The table below lists the density of states near the Fermi level, work function and surface energy of 19 films with (010) faces. I calculate all values with PBE in Quantum ESPRESSO 7.5.

\begin{tabular}{lrrrrr}
\hline
crystal & crystal structure & film & DOS within 0.2 eV of the Fermi level (states/eV per atom) & work function (eV) & surface energy (J/m²) \\
\hline
PdBi2(010) & C2/m & 8.7 Å & 0.542 & 4.194 & 0.6 \\
IrMoO5(010) & Amm2 & 9.9 Å & 0.314 & 5.259 & 0.7 \\
SrZrAl2Ge2(010) & Imm2 & 6.4 Å & 0.717 & 3.736 & 0.8 \\
CuAu(010) & C2/m & 9.6 Å & 0.313 & 4.694 & 1.1 \\
Ti5C2N3(010) & Immm & 6.4 Å & 0.339 & 3.323 & 1.4 \\
YVSi2(010) & Pmc2\_1 & 16.1 Å & 0.727 & 3.176 & 1.4 \\
TiAl2(010) & Cmmm & 6.1 Å & 0.442 & 4.256 & 1.6 \\
Ni2SiGe(010) & Pmn2\_1 & 16.0 Å & 0.449 & 4.644 & 1.6 \\
Zr2NiPt(010) & P2\_1/m & 6.3 Å & 1.024 & 3.818 & 1.8 \\
NiSi(010) & Pnma & 6.8 Å & 0.407 & 4.773 & 1.8 \\
ZrSi(010) & Cmcm & 10.0 Å & 0.811 & 3.219 & 2.0 \\
Ta3Nb(010) & Cmmm & 9.4 Å & 1.377 & 4.723 & 2.3 \\
TaWN2(010) & Pmc2\_1 & 11.7 Å & 0.376 & 4.342 & 2.4 \\
RhRu3(010) & Pmmn & 4.3 Å & 1.740 & 5.066 & 2.5 \\
CoWP(010) & Pnma & 7.5 Å & 0.991 & 4.804 & 2.5 \\
ZrHfN2(010) & C2/m & 4.8 Å & 0.661 & 3.478 & 2.7 \\
NbW2Mo3(010) & Cmm2 & 4.5 Å & 1.089 & 4.492 & 2.8 \\
VCoSi(010) & Pnma & 5.3 Å & 1.488 & 4.686 & 2.9 \\
V2C(010) & Pbcn & 5.7 Å & 1.063 & 3.525 & 3.3 \\
\hline
\end{tabular}

The density of states near the Fermi level ranges from 0.313 states/eV per atom for CuAu(010) up to 1.740 states/eV per atom for RhRu3(010). The density of states near the Fermi level and the surface energy mostly go together. A higher density of states near the Fermi level usually comes with a higher surface energy.

Compare YVSi2(010) with TaWN2(010). The density of states near the Fermi level is 0.727 states/eV per atom for YVSi2(010) and 0.376 states/eV per atom for TaWN2(010). The surface energy is 1.4 J/m² and 2.4 J/m². So YVSi2(010) has the higher density of states near the Fermi level and yet the lower surface energy. The crystals that contain nitrogen (3 of them) have a mean density of states near the Fermi level of 0.459 states/eV per atom, the others one of 0.843 states/eV per atom.